The values in the table are not measured but calculated: change in volume per atom and distance to the site's neighbours for 14 point defects in crystals that contain tin, obtained with PET-OMAD-S in UPET 0.3.1.

| crystal | crystal structure | defect | change in volume (%) | mean distance to neighbours (Å) |
|---|---|---|---|---|
| TiSnSe | P3m1 | 11.1% In | -0.181 | 3.2031 |
| GeSn | Fmmm | 4.17% Zn, +3% biaxial strain in the (001) plane | -0.227 | 2.8386 |
| CuAuSn2 | P312 | 11.1% Ag | 1.026 | 2.8331 |
| Li4InAgSn2 | R-3m | Zn-doped, cell of 32 atoms | 0.010 | 2.8094 |
| Au2PdSn3 | P-3m1 | 25% Zn | 0.673 | 2.7648 |
| Rh2Sn | Pnma | 25% In | -0.178 | 2.7464 |
| SiSn5 | P-3m1 | In-doped, cell of 36 atoms | -0.243 | 2.7060 |
| Ge3Sn | P3m1 | Sb-doped, cell of 36 atoms | 1.682 | 2.6959 |
| Si3Ge3Sn2 | Cm | 25% As | -1.735 | 2.5797 |
| Ge7Sn | P3m1 | In-doped, cell of 32 atoms | -0.252 | 2.5661 |
| Si3Sn2 | R3m | 5.56% P | -0.120 | 2.5024 |
| Si5GeSn2 | Cm | 10% Al | 1.375 | 2.4790 |
| Si4Sn | R-3m | Ga-doped, cell of 30 atoms | 0.381 | 2.4245 |
| LaNi2SiSn | I4mm | As-doped, cell of 25 atoms | 0.539 | 2.3990 |

If we sort the crystals by change in volume per atom, the distance to the site's neighbours goes up and down without a clear pattern. In this set, no crystal has a change in volume per atom above that of Sb-doped Ge3Sn (1.682 %), and none has one below that of Si3Ge3Sn2 with 25% As (-1.735 %).